Work function and mean nearest-neighbour distance for a set of films with (11-20) faces

The table below lists the work function and mean nearest-neighbour distance of 6 films with (11-20) faces. I calculate all values with PBE in SIESTA 5.4.2.

| crystal | crystal structure | film | work function (eV) | mean nearest-neighbour distance (Å) |
|---|---|---|---|---|
| Bi(11-20) | R-3m | 4.6 Å | 3.89 | 3.099 |
| Li2Ag(11-20) | R3m | 4.4 Å | 2.45 | 2.663 |
| CdCu2Sn(11-20) | P-6m2 | 4.2 Å | 4.03 | 2.594 |
| RhRu(11-20) | R-3m | 4.0 Å | 4.14 | 2.536 |
| PtTeS(11-20) | P3m1 | 9.6 Å | 5.03 | 2.469 |
| MoN(11-20) | WC type | 7.1 Å | 4.10 | 2.127 |

Bi(11-20) has the largest mean nearest-neighbour distance in the table, 3.099 Å, and MoN(11-20) the smallest, 2.127 Å. I see a tendency for the work function to be smaller in crystals whose mean nearest-neighbour distance is larger. Compare Bi(11-20) with Li2Ag(11-20). The mean nearest-neighbour distance is 3.099 Å for Bi(11-20) and 2.663 Å for Li2Ag(11-20). The work function is 3.89 eV and 2.45 eV. So Bi(11-20) has the larger mean nearest-neighbour distance and yet the larger work function.